### Crystals that contain silicon compared by mean nearest-neighbour distance, bulk modulus and maximum zone-centre phonon frequency without LO shift

The table below lists the mean nearest-neighbour distance, bulk modulus and maximum zone-centre phonon frequency without LO shift of 16 crystals that contain silicon, calculated with PET-MAD-S 1.6 in UPET 0.3.1. These calculations do not show whether each crystal here can be made, and a few of them exist only on paper.

```
crystal            mean nearest-neighbour distance (Å)  bulk modulus (GPa)  max. phonon at Γ, no LO shift (cm⁻¹)
SrMgSi (P-6m2)                                   2.923                  37                                   335
Pd3PtSi2Ge2 (Pm)                                 2.461                 141                                   338
LaZr3Si4 (Pm)                                    2.633                 108                                   357
Hf4Si3Ge (P2/m)                                  2.702                 118                                   360
TiNbSi3Ge (C2)                                   2.563                 142                                   381
HfTiSi4 (F222)                                   2.583                 134                                   383
Si2Ge3Sn (P3m1)                                  2.435                  67                                   402
HfTi2VSi8 (C222)                                 2.511                 136                                   422
W2MoSi6 (Fmmm)                                   2.585                 199                                   442
Cu2HgSiS4 (I-4)                                  2.245                  74                                   458
ScIrSi3 (I4mm)                                   2.440                 134                                   478
ZrSi3Ge4 (Pm)                                    2.445                  85                                   517
NbVSiC (R3m)                                     2.219                 194                                   652
Si2Ge2SnC (Cm)                                   2.135                  92                                   714
SiC (zinc blende)                                1.887                 204                                   756
Ti2MoSi2C5 (R3m)                                 1.940                 191                                   879
```

The table suggests that the mean nearest-neighbour distance generally runs against the maximum zone-centre phonon frequency without LO shift: crystals whose maximum zone-centre phonon frequency without LO shift is higher mostly have a mean nearest-neighbour distance that is smaller. Looking closely, W2MoSi6 and Pd3PtSi2Ge2 do not fit the pattern. The maximum zone-centre phonon frequency without LO shift is 442 cm⁻¹ for W2MoSi6 and 338 cm⁻¹ for Pd3PtSi2Ge2, while the mean nearest-neighbour distance is 2.585 Å for W2MoSi6 and 2.461 Å for Pd3PtSi2Ge2, so the mean nearest-neighbour distance of W2MoSi6 is larger.

The crystals ZrSi3Ge4 and Si2Ge3Sn also go against the tendency. With 517 cm⁻¹ against 402 cm⁻¹, ZrSi3Ge4 has the higher maximum zone-centre phonon frequency without LO shift of the two, but its mean nearest-neighbour distance (2.445 Å) is larger than the 2.435 Å of Si2Ge3Sn. If we separate out the 4 crystals that contain carbon, their mean maximum zone-centre phonon frequency without LO shift comes to 750 cm⁻¹, compared with 406 cm⁻¹ for the others.